Calculated minimum direct gap, ionisation energy and electron affinity of films with (10-10) faces that contain selenium

The table lists 10 films with (10-10) faces that contain selenium with their minimum direct gap, ionisation energy and electron affinity, all calculated with HSE06@PBE in GPAW. Before these calculations, the structures had been relaxed with PBE.

```
crystal               crystal structure                     film  minimum direct gap (eV)  ionisation energy (eV)  electron affinity (eV)
Mg6Te2SeS3(10-10)                  P31m                   12.8 Å                      3.3                    6.48                   3.150
ZnSe(10-10)                    wurtzite                    3.5 Å                      3.2                    6.47                   3.283
Zn4SeS3(10-10)                        –  13 Å, Se at the surface                      2.7                    6.25                   3.531
MgCd2Se3(10-10)                  P6_3mc                    7.5 Å                      2.4                    6.41                   4.026
Mg3Cd3Te2SeS3(10-10)               P31m                   19.5 Å                      2.2                    6.40                   4.154
Zn3Te2Se(10-10)                       –  11 Å, Se at the surface                      2.2                    5.98                   3.786
Mg2Zn3SnSe3S3(10-10)               P31m                    6.0 Å                      2.2                    5.33                   3.409
CdSe(10-10)                    wurtzite                    7.6 Å                      2.1                    6.29                   4.235
Pb6SeS5(10-10)                    P-3m1                    7.4 Å                      1.6                    5.55                   4.002
Pb3Te2Se(10-10)                   P-3m1                    7.9 Å                      1.1                    5.03                   3.951
```

The ionisation energy ranges from 5.03 eV for Pb3Te2Se(10-10) up to 6.48 eV for Mg6Te2SeS3(10-10). The ionisation energy and the minimum direct gap tend to go together. A higher ionisation energy usually comes with a larger minimum direct gap.

One case against the tendency: Mg3Cd3Te2SeS3(10-10) has an ionisation energy of 6.40 eV and Zn4SeS3(10-10) one of 6.25 eV, but the minimum direct gap of Mg3Cd3Te2SeS3(10-10) (2.2 eV) is smaller than that of Zn4SeS3(10-10) (2.7 eV). Split by whether they contain cadmium, the crystals give mean ionisation energies of 6.37 eV (the 3 that do) and 5.87 eV (the rest).